Summary of mean nearest-neighbour distance and density for crystals that contain nickel

For 12 crystals that contain nickel, the mean nearest-neighbour distance and density were calculated in the unnamed plane-wave code with r2SCAN+rVV10, and the table collects the results. Unlike the other columns, the mean atomic mass was fixed by the formula alone.

| crystal | structure | mean atomic mass (u) | mean nearest-neighbour distance (Å) | density (g/cm³) |
|---|---|---|---|---|
| NiIClO8 | R3 | 32 | 1.6442 | 3.86 |
| Al4CoNi | P4/mmm | 38 | 2.4254 | 4.23 |
| NiO | P4_2/mmc | 37 | 1.8611 | 6.49 |
| NiSi | P2_13 | 43 | 2.3302 | 6.52 |
| Zn2NiO3 | P-3m1 | 40 | 2.1068 | 6.98 |
| NiSe2 | Pa-3 | 72 | 2.4459 | 7.05 |
| Y2NiPtSb2 | P-4m2 | 113 | 2.7690 | 8.39 |
| Ni5Pt2IrSi8 | Pm | 69 | 2.2986 | 8.84 |
| Ni2Mo | Immm | 71 | 2.5162 | 9.91 |
| Hf6Co3NiSi6 | Cm | 92 | 2.4276 | 10.29 |
| NiCu7Ag2Ir2 | Pmm2 | 92 | 2.5654 | 12.04 |
| Ni3W2Si | P6_3/mmc | 95 | 2.4431 | 13.31 |

The smallest mean nearest-neighbour distance in the table belonged to NiIClO8 (1.6442 Å), the largest to Y2NiPtSb2 (2.7690 Å). On the whole, the mean atomic mass rose with the mean nearest-neighbour distance, though not in every case. This did not hold for Ni2Mo and Hf6Co3NiSi6. Ni2Mo had a larger mean nearest-neighbour distance (2.5162 Å, against 2.4276 Å for Hf6Co3NiSi6), and yet its mean atomic mass was lower: 71 u against 92 u. The tendency also failed for Al4CoNi and Ni5Pt2IrSi8. Here Al4CoNi was the crystal with the larger mean nearest-neighbour distance, 2.4254 Å compared with 2.2986 Å, and still its mean atomic mass was lower than that of Ni5Pt2IrSi8: 38 u against 69 u.